Density, minimum optical phonon frequency and minimum direct gap, crystals that contain selenium

The table lists density, minimum optical phonon frequency and minimum direct gap for 11 crystals that contain selenium, calculated with WC in SIESTA 5.4.2.

| crystal | structure | density (g/cm³) | min. optical phonon at Γ (cm⁻¹) | minimum direct gap (eV) |
|---|---|---|---|---|
| ZnSe | wurtzite | 5.2 | 44.26 | 1.4 |
| Sc2AgAsSe2 | I-4m2 | 4.4 | 12.15 | 1.4 |
| MgZn2Se3 | I-4m2 | 4.5 | 53.64 | 1.7 |
| BaLi2Se2 | I4/mmm | 4.5 | 72.21 | 1.6 |
| Mg5Cd3Se8 | P222 | 4.2 | 43.61 | 1.8 |
| MgZnSe2 | Pmn2_1 | 4.1 | 48.74 | 1.9 |
| InSe | Pnnm | 6.2 | 33.68 | 1.1 |
| Zr2HfTiSe8 | P-42m | 6.3 | −57.32 | 0.3 |
| Zn3CdSeS3 | P3m1 | 4.6 | 29.26 | 0.8 |
| Al2AgAsSe2 | I-4m2 | 4.5 | 37.04 | 0.9 |
| FeRuSe4 | P2/m | 7.5 | 133.17 | 0.7 |

Of all entries, FeRuSe4 has the highest density, 7.5 g/cm³, and MgZnSe2 the lowest density, 4.1 g/cm³. Crystals with a higher density mostly have a smaller minimum direct gap, with some exceptions. ZnSe and Al2AgAsSe2 go against this: ZnSe has the higher density (5.2 g/cm³ against 4.5 g/cm³) but the larger minimum direct gap (1.4 eV against 0.9 eV). Crystals that contain magnesium (3 of them) average 4.3 g/cm³ in density. The others average 5.4 g/cm³. Negative frequencies in the table stand for imaginary modes, so the structure is not stable in this form. Calculations like these say nothing on whether all the crystals can be made. Some of them exist only on paper.